In this section we compare 12 films with (11-20) faces. With r2SCAN in VASP 6.6.1, we calculate their ionisation energy, band gap and electron affinity, which the table lists. The crystal structures come from an earlier relaxation with PBEsol.

| crystal | crystal structure | film | ionisation energy (eV) | band gap (eV) | electron affinity (eV) |
|---|---|---|---|---|---|
| NbSi2C3(11-20) | P3m1 | 6.3 Å | 4.319 | 0.225 | 4.1 |
| GeSe(11-20) | R3m | 21.5 Å | 4.689 | 0.523 | 4.2 |
| InBP2(11-20) | R3m | 7.3 Å | 5.156 | 0.755 | 4.4 |
| K4ZnAs2(11-20) | R-3m | 11.4 Å | 2.861 | 0.862 | 2.0 |
| B4PN3(11-20) | P3m1 | 6.7 Å | 4.813 | 1.286 | 3.5 |
| Ga2AsP(11-20) | R3m | 7.8 Å | 5.388 | 1.347 | 4.0 |
| Ga4InP5(11-20) | R3m | 7.8 Å | 5.570 | 1.497 | 4.1 |
| AgInTe2(11-20) | R-3m | 4.2 Å | 5.563 | 2.046 | 3.5 |
| TaAgO3(11-20) | R-3c | 10.9 Å | 5.748 | 2.228 | 3.5 |
| MgZn3O4(11-20) | P3m1 | 6.5 Å | 6.107 | 2.247 | 3.9 |
| MgCdSeS(11-20) | – | 8 Å, Se at the surface | 6.262 | 2.550 | 3.7 |
| BN(11-20) | wurtzite | 7.6 Å | 6.879 | 4.554 | 2.3 |

Most crystals follow one pattern here: the higher the ionisation energy, the larger the band gap. The trend breaks for GeSe(11-20) and K4ZnAs2(11-20). Although the ionisation energy of GeSe(11-20) is higher (4.689 eV, compared with 2.861 eV for K4ZnAs2(11-20)), the band gap of GeSe(11-20) is smaller (0.523 eV, compared with 0.862 eV).